**Films with (11-20) faces and their surface energy and mean nearest-neighbour distance**

All entries are calculated values: the surface energy and mean nearest-neighbour distance of 10 films with (11-20) faces, computed with CHGNet 0.3.0+D3(BJ) using the chgnet package.

```
crystal           crystal structure    film  surface energy (J/m²)  mean nearest-neighbour distance (Å)
Ga3AlAs4(11-20)                P3m1  10.1 Å                  0.518                                 2.43
Al2GaAsP2(11-20)               P3m1   5.9 Å                  0.747                                 2.35
LiAgCl2(11-20)                  R3m   4.0 Å                  0.209                                 2.43
InP(11-20)                 wurtzite   6.2 Å                  0.407                                 2.50
Zn2SeS(11-20)                   R3m   7.9 Å                  0.550                                 2.33
K2BrCl(11-20)                  R-3m   6.9 Å                  0.339                                 3.13
LiCoO2(11-20)                  R-3m   4.3 Å                  1.250                                 1.87
CdZnS2(11-20)                  P3m1   8.0 Å                  0.445                                 2.35
MgZnTe2(11-20)                  R3m   8.8 Å                  0.335                                 2.63
MgZnO2(11-20)                  R-3m   9.1 Å                  1.915                                 2.04
```

No crystal in the table exceeds the mean nearest-neighbour distance of K2BrCl(11-20) (3.13 Å), and none falls below that of LiCoO2(11-20) (1.87 Å). Surface energy and mean nearest-neighbour distance are negatively correlated in this set: crystals whose surface energy is higher mostly have a smaller mean nearest-neighbour distance. K2BrCl(11-20) and LiAgCl2(11-20) run counter to this tendency. With 0.339 J/m², K2BrCl(11-20) has a higher surface energy than LiAgCl2(11-20) with 0.209 J/m², but a larger mean nearest-neighbour distance: 3.13 Å compared with 2.43 Å.